For 11 crystals of space group I4/mmm that contain bismuth, the table gives the minimum direct gap, formation energy and mean nearest-neighbour distance as calculated with r2SCAN using VASP.

| crystal | minimum direct gap (eV) | formation energy (eV/atom) | mean nearest-neighbour distance (Å) |
|---|---|---|---|
| BaTa2Bi2O9 | 2.93 | -2.5891 | 2.1172 |
| Na5Sr2Bi3 | 0.57 | -0.6618 | 3.3434 |
| Ca4Bi2O | 1.49 | -1.7385 | 2.7138 |
| Sr4Bi2O | 1.42 | -1.7254 | 2.8890 |
| CaTa2Bi2O9 | 3.15 | -2.5858 | 2.0989 |
| Bi2SeO2 | 1.77 | -1.0692 | 2.5164 |
| Ta2PbBi2O9 | 3.18 | -2.2701 | 2.1113 |
| K5Sr2Bi3 | 0.43 | -0.7125 | 3.6004 |
| Mg4Bi2O | 1.00 | -0.9840 | 2.4148 |
| Rb5Sr2Bi3 | 0.24 | -0.6939 | 3.7004 |
| Cs5Sr2Bi3 | 0.28 | -0.7040 | 3.7979 |

Na5Sr2Bi3 has the highest formation energy in the table (-0.6618 eV/atom). The lowest belongs to BaTa2Bi2O9 (-2.5891 eV/atom). A higher formation energy mostly goes with a smaller minimum direct gap. Na5Sr2Bi3 has a higher formation energy than Cs5Sr2Bi3 (-0.6618 eV/atom against -0.7040 eV/atom). Its minimum direct gap, at 0.57 eV, is nevertheless larger than the 0.28 eV of Cs5Sr2Bi3. A further exception: Ta2PbBi2O9 has a higher formation energy than BaTa2Bi2O9 (-2.2701 eV/atom against -2.5891 eV/atom), while the minimum direct gap of Ta2PbBi2O9 (3.18 eV) is larger than that of BaTa2Bi2O9 (2.93 eV). A mean formation energy of -2.4817 eV/atom holds for the 3 crystals that contain tantalum, and one of -1.0362 eV/atom for the others.